The densities of states near the Fermi level of crystals of space group P-3m1

For 8 crystals of space group P-3m1, the densities of states near the Fermi level were calculated with PBEsol in VASP 6.6.1. The values are collected in the following table. The structures were taken from an earlier relaxation with r2SCAN. Unlike the other columns, the mean atomic mass is obtained from the formula rather than from the calculations.

| crystal | DOS within 0.2 eV of the Fermi level (states/eV per atom) | mean atomic mass (u) |
|---|---|---|
| Ti4W2CN | 0.88 | 73.15 |
| TaNb2N3 | 0.45 | 68.13 |
| Nb2RuN3 | 0.36 | 54.82 |
| Nb2MoN3 | 0.53 | 53.96 |
| ZrNb2N3 | 0.44 | 53.18 |
| Ti4Ru2CN | 0.53 | 52.45 |
| Ti4Mo2CN | 0.91 | 51.17 |
| Ti4Al2CN | 0.46 | 33.93 |

The highest density of states near the Fermi level in the table belongs to Ti4Mo2CN (0.91 states/eV per atom), the lowest to Nb2RuN3 (0.36 states/eV per atom). No clear trend connects the mean atomic mass with the density of states near the Fermi level among these crystals. A mean density of states near the Fermi level of 0.45 states/eV per atom is found for the 4 crystals that contain niobium, compared with 0.70 states/eV per atom for the rest. The calculations say nothing about whether these crystals can all be made. Some of them exist only on paper.